Calculations with AM05, carried out in SIESTA 5.4.2, yielded the band gaps of the 14 crystals of space group C2 shown in the table. The structures used had been relaxed beforehand with PBEsol. No calculation is involved in the mean atomic mass, which is given by the formula of each crystal.

| crystal | band gap (eV) | mean atomic mass (u) |
|---|---|---|
| Si2CO6 | 6.264 | 18.2 |
| ZrSi2O6 | 5.333 | 27.0 |
| Si2GeO6 | 4.702 | 25.0 |
| La4SeSO12 | 3.761 | 47.7 |
| Si2SnO6 | 3.358 | 30.1 |
| SiSnSe4 | 0.930 | 77.1 |
| Sc2GeTe2Se2 | 0.227 | 82.2 |
| Ga3In2As5 | 0.151 | 81.3 |
| Zr3Hf2VN6 | 0.000 | 63.8 |
| Cd2Ge2BiAs2P | 0.000 | 95.0 |
| TiTaSi3Ge | 0.000 | 64.3 |
| Cd2Ge2Bi3P | 0.000 | 128.5 |
| Zr3Hf2AlN6 | 0.000 | 61.8 |
| Zr6Hf4VAlN12 | 0.000 | 62.8 |

Crystals with a higher mean atomic mass tend to have a smaller band gap. An exception is formed by Sc2GeTe2Se2 and Zr3Hf2AlN6: Sc2GeTe2Se2 has the higher mean atomic mass (82.2 u against 61.8 u), yet its band gap is larger (0.227 eV against 0.000 eV). The mean band gap is 4.684 eV among the 5 crystals that contain oxygen and 0.145 eV among the others.